### Computed mean nearest-neighbour distance, bulk modulus and density of states near the Fermi level of elemental crystals

Calculations with PBE in VASP supplied the mean nearest-neighbour distance, bulk modulus and density of states near the Fermi level shown for the 11 elemental crystals in this table.

```
crystal  structure  mean nearest-neighbour distance (Å)  bulk modulus (GPa)  DOS within 0.2 eV of the Fermi level (states/eV per atom)
Co           Fd-3m                                 2.43               188.5                                                       1.16
Ge            Ia-3                                 2.48                57.1                                                       0.20
Ni             hcp                                 2.48               195.9                                                       2.08
Si        I4_1/amd                                 2.50               108.2                                                       0.36
S             Cmmm                                 2.57                84.8                                                       0.46
Tc             fcc                                 2.74               299.8                                                       1.12
Se           Pm-3m                                 2.83                70.7                                                       0.51
Sn           Pm-3m                                 3.09                46.7                                                       0.60
Sr             bcc                                 4.12                12.1                                                       1.26
K              bcc                                 4.57                 3.7                                                       0.74
Rb             bcc                                 4.90                 2.8                                                       0.90
```

At 299.8 GPa, the bulk modulus of Tc is the highest listed, whereas that of Rb, at 2.8 GPa, is the lowest. Sorting the table by mean nearest-neighbour distance shows the bulk modulus changing in the opposite direction in most cases, if not in all. Among the crystals that break the pattern are Tc and Ge, where a larger mean nearest-neighbour distance for Tc (2.74 Å against 2.48 Å) goes with a higher bulk modulus (299.8 GPa against 57.1 GPa).